Density and lattice parameter a: crystals of space group P3m1 that contain carbon

Each of the 11 crystals of space group P3m1 that contain carbon in this table has its density and lattice parameter a given, calculated with r2SCAN in VASP 6.6.1.

| crystal | density (g/cm³) | a (Å) |
|---|---|---|
| SnC5 | 5.70 | 2.6696 |
| SiC5 | 3.37 | 2.7264 |
| GeC5 | 4.78 | 2.7804 |
| NbWMo2Si2C2 | 8.85 | 2.9963 |
| TiNb3C2N2 | 7.15 | 2.9970 |
| Ti2Ta3Nb3C4 | 9.72 | 3.1040 |
| ZrSi5Ge3C3 | 4.50 | 3.2157 |
| Zr2CN | 6.87 | 3.2918 |
| HfTi2SiC4 | 5.58 | 3.3695 |
| SiSnC2 | 5.03 | 3.3893 |
| Si4GeC | 3.17 | 3.6275 |

The lattice parameter a ranges from 2.6696 Å for SnC5 up to 3.6275 Å for Si4GeC. In this table the lattice parameter a and the density show no clear relation. SiC5 2.7264 Å, GeC5 2.7804 Å, SnC5 2.6696 Å. Going down the group, the lattice parameter a does not move in one direction throughout. These results say nothing about whether every crystal here can actually be made. Some exist only on paper.